Listed below are 10 hydrogen interstitials. For each, the density of states near the Fermi level and defect formation energy were calculated with PBEsol, using VASP 6.6.1.

| crystal | crystal structure | defect | DOS within 0.4 eV of the Fermi level (states/eV per atom) | defect formation energy (eV) |
|---|---|---|---|---|
| Al3Ga2 | Immm | H interstitial, cell of 36 atoms | 0.38 | 0.5 |
| V2C | CdI2 type | H interstitial, +2.25% biaxial strain in the (0001) plane, cell of 28 atoms | 0.61 | -0.8 |
| NiSi | P2_13 | H interstitial, cell of 33 atoms | 0.37 | 1.4 |
| ZrTiH2 | Pmmm | H interstitial, cell of 33 atoms | 0.58 | -0.8 |
| ScAl | R-3m | H interstitial, +4.5% biaxial strain in the (111) plane, cell of 33 atoms | 0.63 | -0.1 |
| ScN | rock salt | H interstitial, cell of 33 atoms | 0.07 | 0.8 |
| Sc7Cl10 | C2/m | H interstitial, cell of 52 atoms | 0.54 | -1.2 |
| AlSb | P1 | H interstitial, cell of 31 atoms | 0.43 | 0.2 |
| Ru | hcp | H interstitial, cell of 37 atoms | 0.75 | 0.2 |
| Al | hcp | H interstitial, cell of 37 atoms | 0.40 | 0.6 |

The H interstitial in NiSi has the highest defect formation energy, with 1.4 eV. The H interstitial in Sc7Cl10 has the lowest, with -1.2 eV. Crystals with a higher density of states near the Fermi level mostly have a lower defect formation energy. This is a tendency, and exceptions occur. The H interstitial in Ru and the H interstitial in Sc7Cl10 go against this tendency. The H interstitial in Ru has the higher density of states near the Fermi level of the two (0.75 states/eV per atom against 0.54 states/eV per atom). Yet its defect formation energy is higher (0.2 eV against -1.2 eV). All defects are neutral. Their energies refer to atoms exchanged with the pure elements.